Computed lattice parameter b, density of states near the Fermi level and lattice parameter a for a set of crystals of space group P2_1/m that contain silicon

The following table gathers calculated values of the lattice parameter b, density of states near the Fermi level and lattice parameter a for 13 crystals of space group P2_1/m that contain silicon. All of them come from PBEsol calculations carried out in Quantum ESPRESSO.

| crystal | b (Å) | DOS within 0.2 eV of the Fermi level (states/eV per atom) | a (Å) |
|---|---|---|---|
| PtIrSiGe | 3.607 | 0.15 | 5.449 |
| PdPtSi2 | 3.530 | 0.24 | 5.571 |
| Pt2SiGe | 3.638 | 0.25 | 5.650 |
| ZrHfSi2 | 3.766 | 0.25 | 5.243 |
| PdPtSiGe | 3.577 | 0.25 | 5.655 |
| HfTiSi2 | 3.686 | 0.28 | 5.100 |
| Pd2SiGe | 3.489 | 0.29 | 5.635 |
| ZrTiSi2 | 3.694 | 0.30 | 5.138 |
| TiPtSi2 | 3.699 | 0.32 | 5.549 |
| TiPdSi2 | 3.519 | 0.34 | 4.870 |
| ZrTaSi2 | 3.762 | 0.46 | 5.127 |
| TiIrSi2 | 3.988 | 0.54 | 4.643 |
| ZrVSi2 | 3.683 | 0.63 | 5.056 |

On the whole, the lattice parameter a is smaller in crystals whose density of states near the Fermi level is higher, although not in every case. The tendency breaks down for Pt2SiGe and PtIrSiGe: Pt2SiGe has the higher density of states near the Fermi level of the two (0.25 states/eV per atom against 0.15 states/eV per atom), yet its lattice parameter a (5.650 Å) is larger than that of PtIrSiGe (5.449 Å).

Another case is Pd2SiGe compared with ZrHfSi2. Although Pd2SiGe has a higher density of states near the Fermi level (0.29 states/eV per atom versus 0.25 states/eV per atom), its lattice parameter a (5.635 Å) is larger than that of ZrHfSi2 (5.243 Å). The density of states near the Fermi level is highest for ZrVSi2 (0.63 states/eV per atom) and lowest for PtIrSiGe (0.15 states/eV per atom). If we separate out the 5 crystals that contain platinum, their mean density of states near the Fermi level comes to 0.24 states/eV per atom, while the rest average 0.39 states/eV per atom.